# Crystals of space group Pmmm: minimum optical phonon frequency and volume per atom

This table holds minimum optical phonon frequency and volume per atom for 11 crystals of space group Pmmm, all calculated in MACE 0.3.16 at the MACE-MPA-0 level.

| crystal | min. optical phonon at Γ (cm⁻¹) | volume per atom (Å³) |
|---|---|---|
| BaSrTiSnO6 | -251 | 13.42 |
| Ba2Sn2SO5 | -162 | 16.72 |
| KLaSi4 | -93 | 22.55 |
| Na3Li3P2 | -62 | 25.36 |
| Al7Pt | 58 | 15.88 |
| MnFePd5Pt | 67 | 15.07 |
| Mn3In2Ru3C2 | 79 | 13.33 |
| MnCo4Pd2Pt | 93 | 13.16 |
| MnPdPtRu | 105 | 14.68 |
| FeCoNiPt | 134 | 12.60 |
| ScTaB4 | 192 | 9.54 |

The table shows volume per atom falling as minimum optical phonon frequency rises. Crystals with a higher minimum optical phonon frequency mostly have a smaller volume per atom. The tendency does not hold for Na3Li3P2 and BaSrTiSnO6. Despite a higher minimum optical phonon frequency (-62 cm⁻¹ against -251 cm⁻¹), Na3Li3P2 has a larger volume per atom, 25.36 Å³ against 13.42 Å³. For the 5 crystals that contain platinum, the mean minimum optical phonon frequency comes to 91 cm⁻¹. The other crystals give -50 cm⁻¹. The highest minimum optical phonon frequency in the table belongs to ScTaB4 (192 cm⁻¹), the lowest to BaSrTiSnO6 (-251 cm⁻¹). Phonon table: any negative frequency listed is an imaginary one and shows that this form of the structure is not stable.